## Elemental crystals compared by mean nearest-neighbour distance and density

For 6 elemental crystals we give the mean nearest-neighbour distance and density. All values were computed with SevenNet-l3i5+D3(BJ) using SevenNet 0.13.0.

\begin{tabular}{lrr}
\hline
crystal & mean nearest-neighbour distance (Å) & density (g/cm³) \\
\hline
N (Pa-3) & 1.1127 & 1.1 \\
C (Ia-3) & 1.4530 & 3.6 \\
Se (P3\_121) & 2.4270 & 5.2 \\
Ge (P6\_3/mmc) & 2.4616 & 5.2 \\
As (R-3m) & 2.5289 & 5.8 \\
Te (P3\_121) & 2.9293 & 6.6 \\
\hline
\end{tabular}

Of all the entries, Te has the largest mean nearest-neighbour distance, at 2.9293 Å. The smallest is that of N, at 1.1127 Å. The density and the mean nearest-neighbour distance tend to rise together.